Table of Fermi velocity, net spin moment per atom and degree of spin polarisation near the Fermi level for crystals of three elements

Each row gives Fermi velocity, net spin moment per atom and degree of spin polarisation near the Fermi level for one of 9 crystals of three elements. The numbers were calculated with r2SCAN, using Quantum ESPRESSO 7.5. The geometries come from an earlier relaxation with PBEsol.

| crystal | mean Fermi velocity (×10⁵ m/s) | net moment per atom (μB) | degree of spin polarisation (%) |
|---|---|---|---|
| Fe2CoRh (P4/mmm) | 4.231 | 2.3 | 49 |
| FeNiPt2 (Pmmm) | 3.544 | 1.2 | 63 |
| MnNi2Si (Heusler) | 5.815 | 1.1 | 20 |
| TaCrN2 (P4/mmm) | 6.934 | 0.7 | 23 |
| VFeC (P3m1) | 3.135 | 0.7 | 22 |
| Ni2PdPt (Pmm2) | 2.581 | 0.6 | 79 |
| FePtB2 (Amm2) | 3.554 | 0.5 | 40 |
| VSiC2 (P3m1) | 2.127 | 0.2 | 91 |
| Al2CoAg (P4/mmm) | 9.092 | 0.2 | 19 |

Of all entries, Al2CoAg has the highest Fermi velocity, 9.092 ×10⁵ m/s. VSiC2 has the lowest one, 2.127 ×10⁵ m/s. The Fermi velocity and the degree of spin polarisation near the Fermi level tend to move in opposite directions.

Fe2CoRh and VFeC go against this tendency. Fe2CoRh has the higher Fermi velocity (4.231 ×10⁵ m/s against 3.135 ×10⁵ m/s), but its degree of spin polarisation near the Fermi level is higher (49 % against 22 %). Averaged over the 3 crystals that contain platinum, the Fermi velocity is 3.226 ×10⁵ m/s. For the rest it is 5.222 ×10⁵ m/s.